## The effective electron mass, Debye temperature and band gap of crystals of space group Amm2

Calculations with PBEsol in VASP yield the effective electron mass, Debye temperature and band gap of the 19 crystals of space group Amm2 in the table. Only the mean atomic mass is taken directly from the formula. Band gaps calculated with PBEsol are usually smaller than measured ones. Some of these crystals exist only on paper, and calculations of this kind cannot show whether all of them can be made.

| crystal | electron mass (mₑ) | elastic Debye temperature (K) | band gap (eV) | mean atomic mass (u) |
|---|---|---|---|---|
| Sr2ScNbO6 | 1.107 | 515 | 1.579 | 40.9 |
| Mg2Cd2SeS3 | 0.182 | 244 | 1.600 | 56.1 |
| HfPN3 | 0.525 | 461 | 0.767 | 50.3 |
| CsRbAg4I6 | 0.256 | 104 | 2.158 | 117.6 |
| Mg4AsBrCl4 | 0.286 | 224 | 2.318 | 39.4 |
| GaIn3P4 | 0.060 | 319 | 0.542 | 67.3 |
| CaZn3O4 | 0.227 | 327 | 1.191 | 37.5 |
| MgV2ZnO6 | 1.830 | 425 | 0.793 | 28.8 |
| Y3BiSeSO4 | 0.970 | 274 | 1.972 | 65.1 |
| Ga2In2AsP3 | 0.058 | 329 | 0.564 | 67.1 |
| BaSiO3 | 0.425 | 448 | 3.025 | 42.7 |
| AlIn3O4 | 0.186 | 285 | 1.224 | 54.4 |
| ZrPN3 | 0.571 | 533 | 0.571 | 32.8 |
| Al4As3P | 0.299 | 410 | 1.181 | 45.5 |
| K4Ag2BiAs | 0.228 | 157 | 0.992 | 82.0 |
| HfGeO4 | 0.701 | 215 | 4.470 | 52.5 |
| K2PtIBr3 | 0.607 | 122 | 1.176 | 91.4 |
| RbKCu2O4 | 1.299 | 266 | 0.797 | 39.5 |
| ZnSiO3 | 0.412 | 491 | 2.836 | 28.3 |

Of the crystals listed, ZrPN3 has the highest Debye temperature, at 533 K, and CsRbAg4I6 the lowest Debye temperature, at 104 K. A higher mean atomic mass mostly goes with a lower Debye temperature.

The tendency does not hold for Ga2In2AsP3 and Mg4AsBrCl4: the mean atomic mass of Ga2In2AsP3 is higher (67.1 u against 39.4 u), but its Debye temperature, 329 K, is higher than that of Mg4AsBrCl4, 224 K. Also contrary to the tendency, HfPN3 has a higher mean atomic mass than CaZn3O4, 50.3 u compared with 37.5 u, while its Debye temperature, at 461 K, is higher than the 327 K found for CaZn3O4. For the 3 crystals that contain potassium, the Debye temperature averages 182 K. The remaining crystals average 350 K.